Calculated values of the elastic constant C11 and maximum zone-centre phonon frequency without LO shift for 9 crystals with the half-Heusler structure are summarized below. The calculations used vdW-DF-cx as implemented in SIESTA 5.4.2.

| crystal | C11 (GPa) | max. phonon at Γ, no LO shift (cm⁻¹) |
|---|---|---|
| LiMgAl | 39.53 | 397.9 |
| LiMgCd | 38.28 | 397.2 |
| HfNiSi | 287.97 | 310.9 |
| HfPtSi | 251.92 | 274.1 |
| ScPdP | 160.38 | 265.0 |
| HfNiGe | 248.29 | 240.3 |
| ScPdAs | 141.74 | 227.0 |
| SrMgGe | 82.93 | 209.1 |
| BaMgGe | 72.08 | 189.8 |

Within this table, the elastic constant C11 and the maximum zone-centre phonon frequency without LO shift show no clear relation.